## Results for crystals of three elements: density and effective electron mass

Calculated values of density and effective electron mass for 6 crystals of three elements are given below. All runs used PBEsol in GPAW 26.7.0.

| crystal | structure | density (g/cm³) | electron mass (mₑ) |
|---|---|---|---|
| NaMnF3 | cubic perovskite | 3.1 | 0.55 |
| MgSiP2 | Pna2_1 | 2.3 | 0.54 |
| AlGaF6 | P4/mmm | 3.4 | 0.52 |
| NaAgBr2 | P3m1 | 4.9 | 0.26 |
| Ge3CO8 | Cmmm | 5.6 | 0.24 |
| Al2GaAs3 | P3m1 | 4.2 | 0.08 |

A higher density tended to go with a smaller effective electron mass in this table. One case ran the other way: NaMnF3, with the higher density (3.1 g/cm³ against 2.3 g/cm³ for MgSiP2), had an effective electron mass of 0.55 mₑ, larger than the 0.54 mₑ of MgSiP2. The density ranged from 2.3 g/cm³ for MgSiP2 up to 5.6 g/cm³ for Ge3CO8.